Crystals that contain antimony: volume per atom and density

The volume per atom and density of 10 crystals that contain antimony were obtained from PBEsol calculations run in the unnamed plane-wave code, and the results are tabulated here. The mean atomic mass in the table was not a result of the calculations but followed from the formula.

```
crystal,volume per atom (Å³),density (g/cm³),mean atomic mass (u)
PtSb2 (I4/mmm),22.11,11.0,146
La4Ag3AuSb8 (P-42m),25.46,8.4,128
GaSb2 (I4/mcm),24.28,7.1,104
InSb (P4/mmm),28.10,7.0,118
Sb2Se3 (C2/m),27.59,5.8,96
Zn3Sb4O6F6 (I-43m),14.31,5.5,47
SbSI (Pnma),28.99,5.4,94
Ga4SbP3 (P-43m),22.04,4.6,62
Na2AgSbF6 (I4/m),16.67,3.9,39
Ca3SbN (Pm-3m),22.16,3.8,51
```

- Crystals with a higher mean atomic mass mostly had a higher density as well.
- One counterexample was Ga4SbP3, whose mean atomic mass of 62 u was higher than that of Zn3Sb4O6F6, at 47 u. Its density, 4.6 g/cm³, was nevertheless lower than the 5.5 g/cm³ found for Zn3Sb4O6F6.
- Compared with Zn3Sb4O6F6, Ga4SbP3 had heavier atoms but a larger volume per atom (22.04 Å³ against 14.31 Å³), and this made it the less dense of the two.
- The highest density in the table, 11.0 g/cm³, was found for PtSb2. The lowest, 3.8 g/cm³, was found for Ca3SbN.